**Debye temperature, mean nearest-neighbour distance, elastic constant C13 and elastic constant C11 in a set of crystals of 5 elements**

We calculated the Debye temperature, mean nearest-neighbour distance, elastic constant C13 and elastic constant C11 of 6 crystals of 5 elements with PET-OMat-S+D3(BJ) in UPET 0.3.1, and the table collects the results.

| crystal | structure | elastic Debye temperature (K) | mean nearest-neighbour distance (Å) | C13 (GPa) | C11 (GPa) |
|---|---|---|---|---|---|
| Ga4In4Sb4As3P | P3m1 | 238.5 | 2.534 | 24.57 | 90 |
| Zn2Hg2TeSe2S | P3m1 | 176.0 | 2.501 | 37.55 | 69 |
| Sr2CaGa3Sn3H3 | R3 | 294.5 | 2.169 | 25.13 | 108 |
| Ga4In4Sb4AsP3 | P3m1 | 249.2 | 2.501 | 27.10 | 94 |
| Zn3CdTe2SeS | P3m1 | 199.1 | 2.514 | 34.79 | 71 |
| Sr2CaGa3Si3H3 | R3 | 431.2 | 2.089 | 25.08 | 151 |

Comparing any two crystals, the one with the higher elastic constant C11 usually has the lower elastic constant C13. The tendency does not hold for Sr2CaGa3Sn3H3 and Ga4In4Sb4As3P. Although Sr2CaGa3Sn3H3 has the higher elastic constant C11, 108 GPa compared with 90 GPa, its elastic constant C13 of 25.13 GPa is higher than the 24.57 GPa of Ga4In4Sb4As3P. The elastic constant C13 ranges from 24.57 GPa for Ga4In4Sb4As3P to 37.55 GPa for Zn2Hg2TeSe2S.